This table collects calculated values of net spin moment per atom and density for 9 crystals of space group R3c. The calculations used r2SCAN as implemented in the unnamed plane-wave code. No calculation enters the mean atomic mass. It is derived from the formula of each crystal.

```
crystal  mean atomic mass (u)  net moment per atom (μB)  density (g/cm³)
CrBiO3                   61.8                      0.00              8.6
GdGaO3                   55.0                      1.40              8.2
MgRuO3                   34.7                      0.40              5.6
VFeO3                    31.0                      0.60              5.2
TiNiO3                   30.9                      0.40              5.1
VCrO3                    30.2                      0.20              5.1
TiCrO3                   29.6                      0.00              4.9
TiMnO3                   30.2                      1.00              4.7
ScCrO3                   29.0                      0.00              4.6
```

At 8.6 g/cm³, the density of CrBiO3 is the highest in the table. At the other end stands ScCrO3, with 4.6 g/cm³. Crystals with a higher density tend to have a higher mean atomic mass as well. Compare TiCrO3 with TiMnO3. The density is 4.9 g/cm³ for TiCrO3 and 4.7 g/cm³ for TiMnO3. The mean atomic mass, however, is 29.6 u for TiCrO3 and 30.2 u for TiMnO3, so it is lower for TiCrO3. Of the two crystals, TiMnO3 has the heavier atoms. It is nonetheless the less dense one. The reason is the volume per atom, which is 10.685 Å³ for TiMnO3 and 10.070 Å³ for TiCrO3. The extra room more than offsets the extra mass.